# Data brief: bulk modulus and band gap of crystals of space group Cm

This brief covers 9 crystals of space group Cm. For each, it gives bulk modulus and band gap. The values come from PBEsol calculations run in the unnamed code.

<table>
<tr><th>crystal</th><th>bulk modulus (GPa)</th><th>band gap (eV)</th></tr>
<tr><td>CuAg2Se3C3N3</td><td>35.31</td><td>1.644</td></tr>
<tr><td>Hg2SeS</td><td>54.59</td><td>0.000</td></tr>
<tr><td>SiGe6Sn4C</td><td>64.12</td><td>0.000</td></tr>
<tr><td>Y2ScBN4</td><td>83.42</td><td>1.697</td></tr>
<tr><td>AlB5As2P4</td><td>137.60</td><td>0.614</td></tr>
<tr><td>TaNbSb2</td><td>144.19</td><td>0.000</td></tr>
<tr><td>AlGa4InN6</td><td>178.98</td><td>1.396</td></tr>
<tr><td>Sc2AlInN4</td><td>208.35</td><td>1.263</td></tr>
<tr><td>TaAgPt3</td><td>245.23</td><td>0.000</td></tr>
</table>

Of the crystals listed, 4 contain nitrogen. On average, their band gap is 1.500 eV. For the others it is 0.123 eV. There is no clear pattern between the band gap and the bulk modulus in this data.